Collected below are the mean nearest-neighbour distance, density and formation energy of 13 crystals of space group Pm-3m, obtained from PBE calculations carried out with VASP. The column for mean atomic mass stands apart from the others, being derived from the formula rather than calculated.

| crystal | mean nearest-neighbour distance (Å) | density (g/cm³) | formation energy (eV/atom) | mean atomic mass (u) |
|---|---|---|---|---|
| Ga3AlN4 | 2.11 | 6.43 | -0.272 | 36.5 |
| ScCo3C | 2.06 | 7.03 | -0.322 | 46.8 |
| TiNb3N4 | 2.19 | 7.54 | -1.181 | 47.8 |
| Mn3ZnC | 2.09 | 6.94 | -0.073 | 48.4 |
| Ba3CaF8 | 2.54 | 4.50 | -3.882 | 50.3 |
| V8CoNi3 | 2.40 | 6.15 | 0.428 | 53.5 |
| LaY3N4 | 2.51 | 6.07 | -1.561 | 57.7 |
| Zr3TaC4 | 2.32 | 8.34 | -0.871 | 62.8 |
| Ag3SI | 2.70 | 6.45 | -0.080 | 96.5 |
| Ce3GaBr3 | 3.01 | 5.54 | -1.241 | 104.3 |
| Ag4I3Cl | 3.02 | 6.38 | -0.306 | 106.0 |
| Sn4Te3Se | 3.16 | 6.14 | -0.300 | 117.1 |
| Pt4C | 2.25 | 18.23 | 0.455 | 158.5 |

A larger mean nearest-neighbour distance generally goes along with a higher mean atomic mass in this table. A comparison of Ba3CaF8 with Pt4C runs the other way. With 2.54 Å against 2.25 Å, the mean nearest-neighbour distance of Ba3CaF8 is larger, while its mean atomic mass, 50.3 u against 158.5 u, is lower.